The table below collects the band gap and effective electron mass for 15 crystals that contain tin, computed with PBE in GPAW 26.7.0. These calculations start from structures relaxed earlier with another method, namely PBEsol. The mean atomic mass column isn't a calculated result, since it simply follows from the formula.

| crystal | band gap (eV) | mean atomic mass (u) | electron mass (mₑ) |
|---|---|---|---|
| Li2SnF6 (P-31m) | 5.3 | 27.4 | 0.80 |
| CdSnO3 (R-3) | 1.2 | 55.8 | 0.17 |
| Li4SnO4 (P-1) | 2.7 | 23.4 | 0.51 |
| Tl2SnSe3 (P-1) | 0.6 | 127.4 | 0.27 |
| Si2GeSnO8 (Pm) | 2.4 | 31.3 | 0.33 |
| K2SnSe3 (P-1) | 1.7 | 72.3 | 0.36 |
| HfSnO4 (I4_1/a) | 3.2 | 60.2 | 0.39 |
| SnF2 (P2_12_12_1) | 3.2 | 52.2 | 0.66 |
| Si3SnC4 (Amm2) | 0.9 | 31.4 | 0.30 |
| Ca2HfSnO6 (P4/mmm) | 3.0 | 47.3 | 0.33 |
| CsSnI2Cl (Pmmm) | 1.6 | 108.2 | 0.80 |
| Ba2ZrSnO6 (Fm-3m) | 4.2 | 58.1 | 0.46 |
| CsRbSnF6 (P3m1) | 5.6 | 50.1 | 0.66 |
| SnO2 (P3_121) | 1.8 | 50.2 | 0.32 |
| CaAlSnBO6 (R3) | 3.0 | 29.3 | 0.52 |

On average, the 3 crystals that contain fluorine come to an effective electron mass of 0.71 mₑ, while the remaining crystals average 0.40 mₑ. Broadly, crystals with a larger effective electron mass also have a larger band gap, though not every pair follows this. Take CsSnI2Cl and HfSnO4, though. The effective electron mass of CsSnI2Cl is larger, 0.80 mₑ to 0.39 mₑ, but its band gap, at 1.6 eV, is smaller than the 3.2 eV of HfSnO4. Measured band gaps are usually larger than those calculated with PBE. Here the calculations say nothing about whether each crystal can be made. Some of them exist only on paper.